### Maximum atomic spin moment, density of states near the Fermi level and Fermi velocity for a set of crystals of space group R-3m

The following table gives the calculated maximum atomic spin moment, density of states near the Fermi level and Fermi velocity for each of 13 crystals of space group R-3m. All values were obtained with PBE in FLEUR. The structures on which these results rest had been relaxed with PBEsol beforehand.

| crystal | max. spin moment of an atom (μB) | DOS within 0.2 eV of the Fermi level (states/eV per atom) | mean Fermi velocity (×10⁵ m/s) |
|---|---|---|---|
| Cr2SeO | 3.357 | 0.64 | 3.01 |
| Fe2SO | 2.965 | 1.04 | 2.25 |
| FeNi | 2.447 | 0.89 | 3.50 |
| CoPt | 1.896 | 1.01 | 4.08 |
| CoAu | 1.807 | 1.22 | 3.17 |
| MnW3 | 1.519 | 0.80 | 4.51 |
| InCo | 0.893 | 0.85 | 3.38 |
| NiPt | 0.786 | 1.43 | 3.40 |
| NaNiO2 | 0.776 | 0.54 | 1.37 |
| GaCo | 0.776 | 0.74 | 3.83 |
| AlCo | 0.678 | 0.87 | 3.53 |
| NiAu | 0.402 | 1.22 | 2.96 |
| MgCuO2 | 0.000 | 1.38 | 1.29 |

In this table, the maximum atomic spin moment and the density of states near the Fermi level show no clear relation to each other.